The following 8 films that contain phosphorus were calculated with optB88-vdW in CP2K 2026.2, and the table gives their ionisation energy and minimum direct gap. All calculations used geometries relaxed beforehand with PBE.

| crystal | crystal structure | film | ionisation energy (eV) | minimum direct gap (eV) |
|---|---|---|---|---|
| Sr2ZnCdP2F2(100) | – | 8 Å, Cd at the surface | 3.7 | 0.428 |
| Sr2MgZnP2F2(100) | – | 8 Å, Mg at the surface | 3.7 | 0.719 |
| Ga2PN(11-20) | R3m | 5.3 Å | 5.4 | 0.866 |
| K3GaP2(110) | C2/c | 14.6 Å | 3.6 | 1.059 |
| B2PN(11-20) | R3m | 8.7 Å | 5.1 | 1.197 |
| SrZnPF(100) | – | 8 Å, Zn at the surface | 4.1 | 1.201 |
| B6P(0001) | R-3m | 7.9 Å | 5.6 | 1.258 |
| Al3As2P(11-20) | P3m1 | 4.0 Å | 6.1 | 2.281 |

Al3As2P(11-20) has the highest ionisation energy in this set (6.1 eV). The lowest value is that of K3GaP2(110) (3.6 eV). There is a tendency for the minimum direct gap to be larger in crystals whose ionisation energy is higher, with some exceptions. A counterexample is Ga2PN(11-20) against SrZnPF(100): its ionisation energy is higher (5.4 eV against 4.1 eV), but its minimum direct gap of 0.866 eV is smaller than the 1.201 eV of SrZnPF(100). A mean ionisation energy of 3.8 eV is found for the 3 crystals that contain zinc, and one of 5.2 eV for the rest.